Bulk modulus and Young's modulus of crystals of space group C222

The table below collects the bulk modulus and Young's modulus for 11 crystals of space group C222, computed with PET-OMAD-S in UPET 0.3.1.

```
crystal      bulk modulus (GPa)  Young's modulus (GPa)
In3SbP2                      55                     66
AlGa2In3As6                  59                     75
Si4Ge6SnPb                   63                     75
AlGa2In3P6                   72                     89
Al6SbAsP4                    73                     96
Al4GaInP6                    79                    102
Al8Cu3Pt                    110                     87
WMo2Sn6                     138                    178
ZrHf2MoSi8                  144                    247
ZrTiV2Si8                   148                    260
Hf2TiWSi8                   153                    262
```

There's a trend here: go to a higher Young's modulus and the bulk modulus tends to be higher too. One exception is Al6SbAsP4 against Al8Cu3Pt: Al6SbAsP4 has the higher Young's modulus (96 GPa against 87 GPa), yet its bulk modulus is lower, 73 GPa against 110 GPa. If we look down the Young's modulus column, Hf2TiWSi8 has the highest Young's modulus, 262 GPa, while In3SbP2 has the lowest Young's modulus, 66 GPa.